For 10 films that contain germanium, the band gap, electron affinity and ionisation energy were calculated with r2SCAN using the unnamed code, and the results are collected in the following table. The crystal structures used here had been relaxed beforehand with PBE.

\begin{tabular}{lrrrrr}
\hline
crystal & crystal structure & film & band gap (eV) & electron affinity (eV) & ionisation energy (eV) \\
\hline
Ge4Sn(100) & C2/m & 12.1 Å, H-capped & 0.61 & 4.0 & 4.6 \\
GeSn(110) & zinc blende & 11.0 Å, H-capped & 0.57 & 4.0 & 4.6 \\
Ge2Sn2C(010) & Cm & 3.9 Å & 0.70 & 4.0 & 4.7 \\
Ge2BiSbTe5(010) & Cm & 12.3 Å & 0.66 & 4.1 & 4.7 \\
Sc2GeTe3Se(100) & Imm2 & 8.7 Å & 0.65 & 4.1 & 4.8 \\
Cu2GeSe3(100) & Imm2 & 4.0 Å & 0.76 & 4.2 & 4.9 \\
SiGe(10-10) & R-3m & 6.9 Å, H-capped & 1.69 & 3.3 & 5.0 \\
Si2GeC(100) & Pmn2\_1 & 10.0 Å & 0.51 & 4.5 & 5.0 \\
MgZn3CdGeO6(10-10) & – & 10 Å, Ge at the surface & 1.63 & 4.3 & 5.9 \\
GeO2(110) & rutile & 9.5 Å & 1.69 & 6.4 & 8.0 \\
\hline
\end{tabular}

- Sorting the crystals by electron affinity reveals a general tendency for the ionisation energy to be higher where the electron affinity is larger.
- The trend does not hold for every pair. For Ge2BiSbTe5(010) the electron affinity is 4.1 eV, larger than the 3.3 eV of SiGe(10-10), but the ionisation energy of Ge2BiSbTe5(010) is 4.7 eV, which is lower than the 5.0 eV found for SiGe(10-10).
- The two ends of the range in electron affinity are marked by GeO2(110), with 6.4 eV, and by SiGe(10-10), with 3.3 eV.